The table holds calculated minimum direct gap and lattice parameter a. It covers 6 crystals of space group Fm-3m that contain phosphorus. The calculations used PBE in Quantum ESPRESSO.

```
crystal   minimum direct gap (eV)  a (Å)
Ca2SbPO6                     3.16   7.87
Sr2SbPO6                     3.05   7.98
Ba2SbPO6                     2.56   8.15
Pb2SbPO6                     2.19   8.04
Ba2TaPO6                     1.99   8.24
Na3P                         0.54   7.00
```

Ba2TaPO6 has the largest lattice parameter a in the table, 8.24 Å. Na3P has the smallest lattice parameter a, 7.00 Å. The minimum direct gap does not predict the lattice parameter a here. No clear tendency is visible. One element moves down its group in the series Ca2SbPO6 7.87 Å, Sr2SbPO6 7.98 Å, Ba2SbPO6 8.15 Å. The lattice parameter a increases at every step.